### A computational survey of maximum atomic spin moment and density of states near the Fermi level in point defects in crystals that contain aluminium

The table lists the maximum atomic spin moment and density of states near the Fermi level of 7 point defects in crystals that contain aluminium, calculated at the r2SCAN level with the unnamed code. Structural relaxation preceded the present calculations and was carried out with PBEsol.

| crystal | crystal structure | defect | max. spin moment of an atom (μB) | DOS within 0.4 eV of the Fermi level (states/eV per atom) |
|---|---|---|---|---|
| Mn3AlIr4 | Im-3m | Si-doped, cell of 32 atoms | 3.729 | 0.45 |
| Mn6AlCuC2 | P4/mmm | Li-doped, cell of 40 atoms | 2.711 | 0.54 |
| TiAl4Mo | C2/m | Cr-doped, cell of 24 atoms | 2.624 | 0.47 |
| Al5Ni3 | C2/m | 16.7% Fe | 2.282 | 0.39 |
| Al4CoNiPt2 | Amm2 | Fe-doped, +1.5% biaxial strain in the (001) plane, cell of 32 atoms | 1.584 | 0.34 |
| Al2CoAg | P4/mmm | Co-on-Ag antisite, cell of 32 atoms | 1.320 | 0.29 |
| Al2Ni3 | P4/mmm | Pd-doped, cell of 40 atoms | 0.490 | 0.59 |

No consistent trend connects the maximum atomic spin moment with the density of states near the Fermi level in the present data.